The density of states near the Fermi level and degree of spin polarisation near the Fermi level of 9 crystals that contain selenium follow. They were calculated with VASP 6.6.1, using PBEsol.

| crystal | structure | DOS within 0.2 eV of the Fermi level (states/eV per atom) | degree of spin polarisation (%) |
|---|---|---|---|
| Zn2Co6SeC | P4/mmm | 1.13 | 41 |
| LiFeSe2 | R-3m | 0.94 | 97 |
| Zn2Fe6SeC | P4/mmm | 0.83 | 44 |
| CrSe | wurtzite | 0.68 | 100 |
| Hf2TiSe6 | Immm | 0.54 | 53 |
| Mn4SeS3 | P3m1 | 0.48 | 53 |
| Li2VSe2 | P-4m2 | 0.46 | 94 |
| Ba2Fe2H2Se2O | I4/mmm | 0.42 | 54 |
| MnZnSe2 | P-3m1 | 0.31 | 5 |

The highest degree of spin polarisation near the Fermi level belongs to CrSe, at 100 %. The lowest degree of spin polarisation near the Fermi level belongs to MnZnSe2, at 5 %. No consistent relation between the degree of spin polarisation near the Fermi level and the density of states near the Fermi level appears in this set. Of the crystals listed, 3 contain zinc. Mean degree of spin polarisation near the Fermi level: 30 %. Mean for the remainder: 75 %.